**Crystals of three elements: bulk modulus and minimum optical phonon frequency**

We report here the bulk modulus and minimum optical phonon frequency of 16 crystals of three elements. Each value comes from a SevenNet-0 calculation run in SevenNet 0.13.0.

| crystal | structure | bulk modulus (GPa) | min. optical phonon at Γ (cm⁻¹) |
|---|---|---|---|
| AlIn4N5 | I4/mmm | 177.9 | -307.7 |
| ZrVN2 | P4/mmm | 307.4 | -139.6 |
| Cu2BrCl | Pmc2_1 | 56.7 | 37.3 |
| Li3Ag3Sn2 | Pmm2 | 47.5 | 46.0 |
| YAlNi4 | P-6m2 | 136.5 | 55.0 |
| ZrHf3Se8 | Amm2 | 95.0 | 55.5 |
| Y2Zr3Al3 | Amm2 | 67.0 | 57.1 |
| AlGa5As6 | Cm | 59.8 | 58.3 |
| CuAg2Sn | P2_1/m | 79.6 | 60.3 |
| FeCo4Ni | P3m1 | 130.6 | 62.2 |
| CoPdGe | P4/nmm | 162.9 | 70.9 |
| Ni3RuSi2 | P-3m1 | 216.7 | 83.1 |
| GdGaO3 | R3c | 130.5 | 103.7 |
| TiVSi4 | Amm2 | 143.7 | 122.1 |
| YAlO3 | P3m1 | 59.6 | 124.8 |
| TaVC2 | P4/mmm | 328.2 | 125.8 |

Comparing the minimum optical phonon frequency with the bulk modulus across the table reveals no consistent pattern. Of all entries, AlIn4N5 shows the lowest minimum optical phonon frequency, -307.7 cm⁻¹, and TaVC2 the highest, 125.8 cm⁻¹. A similar minimum optical phonon frequency does not imply a similar bulk modulus here. For YAlO3 the minimum optical phonon frequency is 124.8 cm⁻¹ and the bulk modulus 59.6 GPa, for TaVC2 the minimum optical phonon frequency is 125.8 cm⁻¹ and the bulk modulus 328.2 GPa. Imaginary phonon frequencies are reported here as negative values. If the table contains any, the structure in this form is not stable.